Crystals that contain boron, calculated maximum zone-centre phonon frequency without LO shift and mean nearest-neighbour distance

For 9 crystals that contain boron, the maximum zone-centre phonon frequency without LO shift and mean nearest-neighbour distance were calculated with PBE+D3(BJ). The calculations were run in VASP, and the results are collected in the table. Unlike the other columns, the mean atomic mass follows directly from the formula. These results do not indicate which of the crystals can be made. Some of them have so far existed only on paper.

| crystal | structure | max. phonon at Γ, no LO shift (cm⁻¹) | mean nearest-neighbour distance (Å) | mean atomic mass (u) |
|---|---|---|---|---|
| AlBP2 | P-6m2 | 725.1 | 2.10 | 24.93 |
| Al2B2As3P | P-6m2 | 818.9 | 2.20 | 41.42 |
| AlB3As4 | Imm2 | 890.0 | 2.01 | 44.89 |
| AlB5P6 | P-6m2 | 946.5 | 1.94 | 22.24 |
| AlBN2 | P-6m2 | 1231.8 | 1.66 | 16.45 |
| GaB3P2N2 | Pmm2 | 1413.9 | 1.61 | 24.01 |
| AlB2N3 | P6_3/mmc | 1418.0 | 1.59 | 15.10 |
| InB3PN3 | Pmm2 | 1452.7 | 1.59 | 27.53 |
| B8AsPN6 | Pmm2 | 1575.8 | 1.52 | 17.28 |

A tendency can be seen for the maximum zone-centre phonon frequency without LO shift to be lower in crystals whose mean nearest-neighbour distance is larger. Al2B2As3P and AlBP2 go against this. Although the mean nearest-neighbour distance of Al2B2As3P (2.20 Å) is larger than that of AlBP2 (2.10 Å), a higher maximum zone-centre phonon frequency without LO shift is obtained for Al2B2As3P: 818.9 cm⁻¹ against 725.1 cm⁻¹. The largest mean nearest-neighbour distance in the table is found for Al2B2As3P (2.20 Å), the smallest for B8AsPN6 (1.52 Å).